We report here the minimum direct gap, lattice parameter c, formation energy and lattice parameter b of 7 crystals of space group P2/c that contain oxygen, as calculated at the r2SCAN level in the unnamed code.

```
crystal,minimum direct gap (eV),c (Å),formation energy (eV/atom),b (Å)
NbGaO4,3.72,4.95,-2.567,5.58
MgWO4,3.88,4.92,-2.655,5.69
NbTlO4,2.76,5.22,-2.040,5.90
ZrTiO4,3.30,5.77,-3.490,5.51
ZnMoO4,2.56,4.87,-1.983,5.74
TaAlO4,4.47,4.88,-3.200,5.46
NbInO4,3.88,5.15,-2.511,5.80
```

Of the crystals considered, ZnMoO4 has the highest formation energy, at −1.983 eV/atom, whereas ZrTiO4, at −3.490 eV/atom, has the lowest. Crystals with a larger lattice parameter b generally have a higher formation energy as well. MgWO4 and NbGaO4 depart from this pattern: with 5.69 Å against 5.58 Å, MgWO4 has the larger lattice parameter b, yet its formation energy of −2.655 eV/atom is lower than the −2.567 eV/atom found for NbGaO4. In the series NbGaO4 −2.567 eV/atom, NbInO4 −2.511 eV/atom, NbTlO4 −2.040 eV/atom, in which a single element is replaced by the next one down its group, the formation energy increases at each step.